We report calculated mean nearest-neighbour distance and in-plane Young's modulus for 7 sheets that contain zinc. Calculations used PET-OMat-S in UPET.

```
crystal  mean nearest-neighbour distance (Å)  in-plane Young's modulus (N/m)
ZnCdCl4                                2.526                              26
ZnSnO2                                 2.043                              39
ZnO                                    2.016                              59
ZnS                                    2.248                              44
CaZnCl4                                2.547                              25
MgZnCl4                                2.500                              33
ZnCl2                                  2.491                              30
```

Among the listed crystals, in-plane Young's modulus is highest for ZnO (59 N/m) and lowest for CaZnCl4 (25 N/m). Crystals with a higher in-plane Young's modulus tend to have a smaller mean nearest-neighbour distance. ZnS deviates from this trend: its in-plane Young's modulus (44 N/m) exceeds that of ZnSnO2 (39 N/m), yet its mean nearest-neighbour distance (2.248 Å) is larger than that of ZnSnO2 (2.043 Å). The 4 crystals that contain chlorine have a mean in-plane Young's modulus of 28 N/m, against 47 N/m for the remainder.